The band gaps shown here were calculated for 8 crystals of space group Cm that contain oxygen with VASP at the optB88-vdW level. The crystal structures had been relaxed with PBE before these calculations. The mean atomic mass is not a calculated result. It follows from the chemical formula.

```
crystal,band gap (eV),mean atomic mass (u)
SiGeN2O,3.267,28.9
Y2GeSnO7,3.265,43.7
Y2TaSbO8,3.196,50.7
Hf3GeO8,2.996,61.3
Y2TaPO8,2.778,43.1
Ti3GeO8,2.625,28.7
MgZnO2,1.950,30.4
GeSn3O8,0.529,46.4
```

The largest band gap belongs to SiGeN2O with 3.267 eV, the smallest band gap to GeSn3O8 with 0.529 eV. Across these crystals, the band gap varies without a clear dependence on the mean atomic mass. Calculations of this kind do not show whether all of these crystals can be made. Some exist only on paper.